Computed shear modulus, formation energy and Poisson's ratio, crystals that contain silicon

This table holds the shear modulus, formation energy and Poisson's ratio of 6 crystals that contain silicon, calculated with PBE in GPAW.

```
crystal	structure	shear modulus (GPa)	formation energy (eV/atom)	Poisson's ratio
PtMoSi	half-Heusler	5	0.07	0.487
TiSi	rock salt	22	-0.44	0.411
HfPtSi	half-Heusler	65	-0.98	0.323
ZrTaSi2	Pmmm	67	-0.37	0.299
SiPbO3	cubic perovskite	117	-1.71	0.255
Si3Ge	P3m1	58	0.03	0.213
```

On the whole, the formation energy is lower where the shear modulus is higher. An exception is ZrTaSi2: its shear modulus is higher than that of TiSi (67 GPa against 22 GPa), yet its formation energy is higher (-0.37 eV/atom against -0.44 eV/atom). I get the highest formation energy for PtMoSi, at 0.07 eV/atom, and the lowest formation energy for SiPbO3, at -1.71 eV/atom.